The table below lists the density of states near the Fermi level and Fermi velocity of 11 crystals of two elements, which I calculated with LDA in GPAW. All calculations used structures that had previously been relaxed with PBEsol. The column with the mean atomic mass is determined by the formula of each crystal rather than by the calculations.

```
crystal	DOS within 0.2 eV of the Fermi level (states/eV per atom)	mean atomic mass (u)	mean Fermi velocity (×10⁵ m/s)
AlAg (Cmmm)	0.3	67	10.2
AlAg (P3m1)	0.3	67	8.0
CoSi2 (fluorite)	0.3	38	7.7
Al3Rh (P4/mmm)	0.4	46	7.2
Mg3Sn (Cu3Au type)	0.4	48	9.6
MoP (NiAs type)	0.4	63	6.0
AlSb (P4/mmm)	0.5	74	12.7
TiW3 (Cmmm)	0.8	150	4.7
AlRu (CsCl type)	0.8	64	5.6
Ta2Ni (antifluorite)	1.2	140	3.4
AlRu3 (Fm-3m)	1.2	83	1.9
```

- There is a general tendency for the Fermi velocity to be lower when the density of states near the Fermi level is higher.
- The tendency does not hold for AlSb and CoSi2. The density of states near the Fermi level of AlSb is higher (0.5 states/eV per atom, against 0.3 states/eV per atom for CoSi2). Its Fermi velocity is higher (12.7 ×10⁵ m/s, against 7.7 ×10⁵ m/s).
- AlSb has the highest Fermi velocity in the table, at 12.7 ×10⁵ m/s, while the lowest Fermi velocity, 1.9 ×10⁵ m/s, belongs to AlRu3.